Here are 13 crystals that contain gallium, each with its formation energy, density of states at the Fermi level and mean nearest-neighbour distance as calculated with PBE in VASP 6.6.1.

```
crystal	formation energy (eV/atom)	DOS at the Fermi level (states/eV per atom)	mean nearest-neighbour distance (Å)
NaGaInCuO4 (P3m1)	-1.3095	0.15	2.02
GaInCuAgO4 (P3m1)	-1.1476	0.05	2.01
Al2GaPd2Pt (Cmmm)	-0.7592	0.32	2.65
Al2Ga2AsN3 (Cm)	-0.4636	0.07	2.01
Zr3TiAl3Ga (Pm)	-0.4360	0.76	2.90
Ti4Al3Ga (Pmmm)	-0.4246	0.88	2.81
YGa3N4 (Cmmm)	-0.3373	0.05	2.15
Ga2Ni6B (P-62m)	-0.3121	0.67	2.26
GaInCu2Pd2 (P-6m2)	-0.2802	0.38	2.58
GaCu2Ag3Pd2 (Pmmm)	-0.1452	0.23	2.70
GaCu7 (P2/m)	-0.0241	0.33	2.57
GaNi2Cu2Ag3 (Pmmm)	0.0371	0.31	2.62
Ga2Sb2AsN3 (Cm)	0.1218	0.01	2.06
```

As a rule, a larger mean nearest-neighbour distance comes with a higher density of states at the Fermi level here, with some exceptions. The tendency does not hold for GaCu2Ag3Pd2 and Ga2Ni6B. With 2.70 Å, GaCu2Ag3Pd2 has a larger mean nearest-neighbour distance than Ga2Ni6B (2.26 Å), while its density of states at the Fermi level, 0.23 states/eV per atom, is lower than that of Ga2Ni6B (0.67 states/eV per atom).